The table below lists the maximum zone-centre phonon frequency without LO shift, minimum optical phonon frequency and elastic constant C33 of 18 crystals of three elements, all calculated with SevenNet-l3i5 in SevenNet.

\begin{tabular}{lrrr}
\hline
crystal & max. phonon at Γ, no LO shift (cm⁻¹) & min. optical phonon at Γ (cm⁻¹) & C33 (GPa) \\
\hline
VCr2N3 (R32) & 612 & 200.70 & 907 \\
TaVCo6 (P-6m2) & 290 & 86.50 & 366 \\
ZrWC (P3m1) & 472 & 135.82 & 306 \\
TiAlO3 (R3c) & 643 & 204.28 & 297 \\
Ta5Al2C3 (R-3m) & 626 & 39.53 & 291 \\
Mg4Cd3O7 (R-3m) & 577 & 55.27 & 278 \\
Mg3Al2O6 (R3m) & 703 & 83.60 & 276 \\
TiSnN2 (R-3m) & 509 & -228.75 & 254 \\
CuBi2O6 (P4\_2/mnm) & 528 & 45.55 & 249 \\
Co2NiSn (P4/mmm) & 247 & 117.44 & 203 \\
CeAl2Ir2 (I4/mmm) & 409 & 63.10 & 197 \\
InCuAu2 (P3m1) & 191 & 45.17 & 156 \\
Al4CuRu (I422) & 354 & 108.78 & 128 \\
Zr6In2Ni (P-62m) & 204 & 58.12 & 115 \\
Ho2ZnPd (P4/mmm) & 124 & 59.60 & 100 \\
AlIn4Sb5 (R3m) & 255 & 21.32 & 60 \\
KCuCl2 (P4/mmm) & 262 & -159.04 & 55 \\
AlInTe2 (R-3m) & 215 & 51.65 & 40 \\
\hline
\end{tabular}

In this set, VCr2N3 has the highest elastic constant C33, 907 GPa, and AlInTe2 the lowest, 40 GPa. Maximum zone-centre phonon frequency without LO shift and elastic constant C33 broadly move in the same direction in this set: a higher maximum zone-centre phonon frequency without LO shift tends to come with a higher elastic constant C33. For Mg3Al2O6 and TaVCo6, the maximum zone-centre phonon frequency without LO shift is 703 cm⁻¹ and 290 cm⁻¹, and the elastic constant C33 is 276 GPa and 366 GPa. Here the crystal with the higher maximum zone-centre phonon frequency without LO shift has the lower elastic constant C33, against the tendency. Among the 4 crystals that contain indium, the mean elastic constant C33 is 93 GPa. The remaining crystals give 279 GPa.

A quick word on the table: negative phonon frequencies are really imaginary frequencies, written with a minus sign by convention. Any such mode means that the structure isn't stable in this form.